The table below collects the calculated work function and net spin moment per atom of 11 films with (111) faces, obtained with PBE in SIESTA. Before these calculations, the structures were relaxed with another method, PBEsol.

| crystal | crystal structure | film | work function (eV) | net moment per atom (μB) |
|---|---|---|---|---|
| Cs2IrCl6(111) | Fm-3m | 5.8 Å | 5.50 | 0.11 |
| VPt3(111) | Cu3Au type | 8.9 Å | 5.21 | 0.24 |
| TaMnPt6(111) | – | 9 Å, Ta at the surface | 5.27 | 0.56 |
| NbMnPt6(111) | – | 9 Å, Nb at the surface | 5.18 | 0.57 |
| FePd3(111) | Cu3Au type | 6.6 Å | 4.90 | 1.05 |
| MnPt3(111) | – | 9 Å, Mn at the surface | 5.06 | 1.10 |
| Co3Au(111) | Cu3Au type | 4.2 Å | 4.82 | 1.39 |
| Fe3Ge(111) | – | 8 Å, Fe at the surface | 4.44 | 1.69 |
| GaFe3(111) | Cu3Au type | 4.2 Å | 4.61 | 1.87 |
| Fe3Ni(111) | Cu3Au type | 4.0 Å | 4.59 | 2.19 |
| Fe3Pt(111) | Cu3Au type | 4.2 Å | 4.71 | 2.27 |

A larger net spin moment per atom is, for the most part, accompanied by a smaller work function. Against this tendency, Fe3Pt(111) has a larger net spin moment per atom than Fe3Ge(111) (2.27 μB against 1.69 μB) but a larger work function (4.71 eV against 4.44 eV).